### Sheets that contain tellurium compared by density of states near the Fermi level and work function

What follows is a table of 9 sheets that contain tellurium. For each, the density of states near the Fermi level and work function come from calculations with rev-vdW-DF2, carried out in CP2K 2026.2. Before these calculations, each structure was relaxed with another method, PBE+D3(BJ).

| crystal | form | DOS within 0.2 eV of the Fermi level (states/eV per atom) | work function (eV) |
|---|---|---|---|
| WMoTe4 | 2 layers | 0.210 | 3.738 |
| WTe2 | 3 layers | 0.201 | 4.426 |
| Hf2Te2SeS | single layer | 0.177 | 4.982 |
| WMo3Te7Se | single layer | 0.283 | 4.423 |
| NbWTe4 | 2 layers | 0.531 | 5.064 |
| NbTeSe | 2 layers | 0.976 | 4.444 |
| HfTeSe | 2 layers | 0.185 | 5.012 |
| MoTe2 | 3 layers | 0.318 | 4.498 |
| ZrHfTe2Se2 | 4 layers | 0.190 | 4.886 |

The highest density of states near the Fermi level belongs to NbTeSe (0.976 states/eV per atom), while Hf2Te2SeS has the lowest (0.177 states/eV per atom). Knowing the density of states near the Fermi level of a crystal here tells us little about its work function. The 3 crystals that contain hafnium have a mean density of states near the Fermi level of 0.184 states/eV per atom, while the rest average 0.420 states/eV per atom.